The table below gathers 10 films that contain iridium and gives their density of states near the Fermi level, mean nearest-neighbour distance and surface energy, all calculated with PBEsol in the unnamed code.

```json
[
  {"crystal": "IrRu(100)", "crystal structure": "C2/m", "film": "4.4 Å", "DOS within 0.2 eV of the Fermi level (states/eV per atom)": 1.49, "mean nearest-neighbour distance (Å)": 2.560, "surface energy (J/m²)": 2.733},
  {"crystal": "ZnAlIr4B4(110)", "crystal structure": "C2/m", "film": "5.7 Å", "DOS within 0.2 eV of the Fermi level (states/eV per atom)": 0.61, "mean nearest-neighbour distance (Å)": 2.135, "surface energy (J/m²)": 2.576},
  {"crystal": "Al4NiIr2Ru(10-10)", "crystal structure": "R-3m", "film": "4.8 Å", "DOS within 0.2 eV of the Fermi level (states/eV per atom)": 0.74, "mean nearest-neighbour distance (Å)": 2.473, "surface energy (J/m²)": 2.560},
  {"crystal": "PtIrSiGe(010)", "crystal structure": "Pmc2_1", "film": "18.2 Å", "DOS within 0.2 eV of the Fermi level (states/eV per atom)": 0.19, "mean nearest-neighbour distance (Å)": 2.418, "surface energy (J/m²)": 2.127},
  {"crystal": "PtIrSi2(001)", "crystal structure": "P2_1/m", "film": "6.0 Å", "DOS within 0.2 eV of the Fermi level (states/eV per atom)": 0.37, "mean nearest-neighbour distance (Å)": 2.381, "surface energy (J/m²)": 2.050},
  {"crystal": "AlIr(110)", "crystal structure": "CsCl type", "film": "12.7 Å", "DOS within 0.2 eV of the Fermi level (states/eV per atom)": 0.28, "mean nearest-neighbour distance (Å)": 2.538, "surface energy (J/m²)": 2.048},
  {"crystal": "IrRuSiGe(110)", "crystal structure": "P4mm", "film": "10.3 Å", "DOS within 0.2 eV of the Fermi level (states/eV per atom)": 0.51, "mean nearest-neighbour distance (Å)": 2.496, "surface energy (J/m²)": 1.396},
  {"crystal": "LaIrP(110)", "crystal structure": "I4_1md", "film": "5.8 Å", "DOS within 0.2 eV of the Fermi level (states/eV per atom)": 0.48, "mean nearest-neighbour distance (Å)": 2.499, "surface energy (J/m²)": 1.230},
  {"crystal": "Ba2IrO4(100)", "crystal structure": "I4/mmm", "film": "10.0 Å", "DOS within 0.2 eV of the Fermi level (states/eV per atom)": 0.78, "mean nearest-neighbour distance (Å)": 2.177, "surface energy (J/m²)": 1.001},
  {"crystal": "IrSn2(111)", "crystal structure": "fluorite", "film": "3.7 Å", "DOS within 0.2 eV of the Fermi level (states/eV per atom)": 0.40, "mean nearest-neighbour distance (Å)": 2.724, "surface energy (J/m²)": 0.893}
]
```

The surface energy spans a range from 0.893 J/m² for IrSn2(111) up to 2.733 J/m² for IrRu(100). Knowing the density of states near the Fermi level of a crystal here says little about its surface energy, as the two do not follow each other in any clear way. A mean surface energy of 2.395 J/m² for the 3 crystals that contain aluminium stands against 1.633 J/m² for all the others.